# Crystals that contain aluminium and their calculated formation energy, shear modulus and volume per atom

The table below lists the formation energy, shear modulus and volume per atom of 17 crystals that contain aluminium, as calculated with MACE-MPA-0 in MACE 0.3.16.

\begin{tabular}{lrrrr}
\hline
crystal & structure & formation energy (eV/atom) & shear modulus (GPa) & volume per atom (Å³) \\
\hline
AlCu2Ag & Heusler & -0.064 & 19 & 14.12 \\
Al3GaIn3Sb7 & R3m & -0.129 & 21 & 32.45 \\
Al3In2Sb4As & R3m & -0.148 & 21 & 30.86 \\
AlGa5SbAs5 & P3m1 & -0.325 & 30 & 24.63 \\
Al4GaIn2As6P & Cm & -0.396 & 30 & 24.60 \\
AlCuAg & P3m1 & -0.031 & 34 & 15.22 \\
Al2CoCu2 & Imm2 & -0.140 & 44 & 12.67 \\
TiAl2Mo & Pmmm & -0.321 & 51 & 15.50 \\
AlCu2Pt & I-4m2 & -0.490 & 52 & 13.31 \\
AlCuPt & Imma & -0.432 & 54 & 13.68 \\
AlGaCu2O4 & P312 & -1.826 & 63 & 10.87 \\
Al3PN2 & Cmc2\_1 & -1.059 & 64 & 13.35 \\
AlCoRuSn & P4mm & -0.262 & 81 & 14.34 \\
LuYAl2O6 & Imm2 & -3.452 & 83 & 10.25 \\
GaAlN2 & P-4m2 & -0.989 & 106 & 11.15 \\
AlN & zinc blende & -1.452 & 116 & 10.71 \\
Sc3AlN4 & Pm-3m & -1.675 & 159 & 10.88 \\
\hline
\end{tabular}

- Among these crystals, Sc3AlN4 has the highest shear modulus and AlCu2Ag the lowest.
- A larger volume per atom is generally accompanied by a lower shear modulus in this table.
- Consider, as a counterexample, AlCoRuSn and Al2CoCu2. The volume per atom is 14.34 Å³ for AlCoRuSn and 12.67 Å³ for Al2CoCu2, whereas the shear modulus is 81 GPa and 44 GPa, so the shear modulus of AlCoRuSn is higher despite its larger volume per atom.
- The mean shear modulus is 111 GPa among the 4 crystals that contain nitrogen and 45 GPa among the rest.
- The crystals AlCu2Ag and AlCoRuSn have nearly the same volume per atom (14.12 Å³ and 14.34 Å³) but clearly different shear moduli (19 GPa and 81 GPa).